This table collects calculated values of effective hole mass and electronic permittivity for 6 crystals that contain ytterbium. The calculations used PBE as implemented in VASP. No calculation enters the mean atomic mass. It is derived from the formula of each crystal.

```
crystal           mean atomic mass (u)  hole mass (mₑ)  electronic relative permittivity
YbSe (rock salt)                126.01             0.3                              5.81
YbS (rock salt)                 102.56             0.4                              5.18
Yb4SO3 (Pm-3m)                   96.53             0.5                              4.48
Yb4S3O (Pm-3m)                  100.55             0.6                              5.06
Yb2SO (P4/mmm)                   98.54             0.6                              4.84
YbO (rock salt)                  94.52             0.7                              3.90
```

The electronic permittivity is highest for YbSe (5.81). It is lowest for YbO (3.90). Sorted by electronic permittivity, the crystals stand in exactly the same order as sorted by mean atomic mass. Consider YbO 3.90, YbS 5.18, YbSe 5.81. These crystals differ in a single element from one group, and their electronic permittivity grows with every step down the group.